The table below gives the Debye temperature, electronic permittivity, mean nearest-neighbour distance and effective hole mass of 10 crystals of space group P31m, calculated with PBEsol in VASP 6.6.1.

\begin{tabular}{lrrrr}
\hline
crystal & elastic Debye temperature (K) & electronic relative permittivity & mean nearest-neighbour distance (Å) & hole mass (mₑ) \\
\hline
LiAg5I6 & 108 & 4.96 & 2.77 & 0.5 \\
Li5AgI6 & 117 & 3.57 & 2.74 & 1.0 \\
Mg6Te5Se & 186 & 5.49 & 2.70 & 0.5 \\
Mg6TeSe5 & 225 & 4.92 & 2.59 & 0.5 \\
MgZn3Cd2S6 & 287 & 5.74 & 2.37 & 0.5 \\
Mg2Zn3CdS6 & 308 & 5.37 & 2.36 & 0.5 \\
Zn3SiGe2C3S3 & 546 & 8.17 & 2.05 & 0.5 \\
Zn3Si2GeC3S3 & 583 & 8.01 & 2.04 & 0.6 \\
Mg3SiGe2P3N3 & 471 & 7.82 & 1.98 & 0.4 \\
AlB5N6 & 1560 & 4.70 & 1.59 & 0.7 \\
\hline
\end{tabular}

The values of Debye temperature span the interval between LiAg5I6, with 108 K, and AlB5N6, with 1560 K. The mean nearest-neighbour distances and Debye temperatures broadly run in opposite directions: crystals with a larger mean nearest-neighbour distance mostly show a lower Debye temperature. One departure from the tendency involves Zn3SiGe2C3S3 and Mg3SiGe2P3N3. Although Zn3SiGe2C3S3 has the larger mean nearest-neighbour distance of the two, at 2.05 Å against 1.98 Å, its Debye temperature of 546 K is higher than the 471 K of Mg3SiGe2P3N3.